The table below lists the density, formation energy and effective electron mass of 13 crystals that contain cadmium, calculated with MS2 in VASP 6.6.1.

```
crystal,structure,density (g/cm³),formation energy (eV/atom),electron mass (mₑ)
Rb2CdCl4,I4/mmm,3.2,-1.7002,0.510
Rb2CdI4,I4/mmm,4.1,-1.2397,0.506
Rb2CdI2Cl2,I4/mmm,3.9,-1.5046,0.476
CdPbSe2,P-4m2,5.9,-0.3818,0.312
CsCdCl3,cubic perovskite,4.0,-1.5730,0.265
Mg3CdSeS3,Amm2,3.1,-1.2833,0.233
Ca2Cd2SbAsI2,Fmm2,3.9,-0.6788,0.218
Mg2CdHgSeS3,Amm2,4.5,-0.9269,0.191
MgCdTeSe,Pmm2,4.7,-0.8024,0.163
Mg2CdN2,P-3m1,5.0,-0.2947,0.104
ZnCdSe2,P-4m2,5.5,-0.6029,0.101
Cd4Te2SeS,P3m1,5.5,-0.4624,0.092
MgCdHg2SeS3,Pm,5.7,-0.5774,0.079
```

Crystals with a higher formation energy tend to have a higher density as well, although the trend is not perfect. Compare Mg2CdN2 with MgCdHg2SeS3: Mg2CdN2 has the higher formation energy (−0.2947 eV/atom against −0.5774 eV/atom) but the lower density (5.0 g/cm³ against 5.7 g/cm³). Ca2Cd2SbAsI2 and Rb2CdI4 also go against the trend. The formation energy of Ca2Cd2SbAsI2 is higher than that of Rb2CdI4 (−0.6788 eV/atom and −1.2397 eV/atom respectively), but the density of Ca2Cd2SbAsI2, at 3.9 g/cm³, is lower than the 4.1 g/cm³ found for Rb2CdI4. At the top of the range for density is CdPbSe2, with 5.9 g/cm³. At the bottom is Mg3CdSeS3, with 3.1 g/cm³.